The following values of transverse speed of sound, shear modulus and mean nearest-neighbour distance were calculated for 8 crystals of space group Pmm2 with PET-OMAD-S, using UPET.

| crystal | transverse speed of sound (km/s) | shear modulus (GPa) | mean nearest-neighbour distance (Å) |
|---|---|---|---|
| CdHgTeSe | 1.363 | 13 | 2.70 |
| TiCu6Mo | 2.746 | 66 | 2.52 |
| Si5Ge6Pb | 2.768 | 37 | 2.42 |
| ZrTiMo2Si4 | 3.342 | 66 | 2.54 |
| ZnCdTeSe | 1.794 | 18 | 2.56 |
| TaNbN2 | 4.092 | 197 | 2.21 |
| In2SbAs | 1.904 | 20 | 2.70 |
| HfTa2NbC4 | 3.528 | 157 | 2.22 |

As a rule, though with exceptions, the crystals with a higher transverse speed of sound have a smaller mean nearest-neighbour distance. ZrTiMo2Si4 and TiCu6Mo run against this tendency: ZrTiMo2Si4 has the higher transverse speed of sound (3.342 km/s against 2.746 km/s), yet its mean nearest-neighbour distance is larger (2.54 Å against 2.52 Å).